For 7 crystals of space group P6/mmm that contain bismuth we ran PBEsol calculations in SIESTA 5.4.2. The table shows the resulting volumes per atom. The mean atomic mass column is not computed by the method. It is fixed by the formula of each crystal.

| crystal | volume per atom (Å³) | mean atomic mass (u) |
|---|---|---|
| Mg2Bi | 25.981 | 86 |
| Al2InBi3 | 27.070 | 133 |
| ZnBi2 | 27.814 | 161 |
| In2Bi | 28.529 | 146 |
| InBi2 | 30.443 | 178 |
| Pb2Bi | 30.788 | 208 |
| TlBi2 | 31.174 | 207 |

The largest volume per atom in the table belongs to TlBi2 (31.174 Å³). The smallest volume per atom belongs to Mg2Bi (25.981 Å³). Crystals with a higher mean atomic mass tend to have a larger volume per atom as well, though not in every case. Compare ZnBi2 with In2Bi: ZnBi2 has a higher mean atomic mass (161 u versus 146 u), and still its volume per atom of 27.814 Å³ is smaller than the 28.529 Å³ of In2Bi.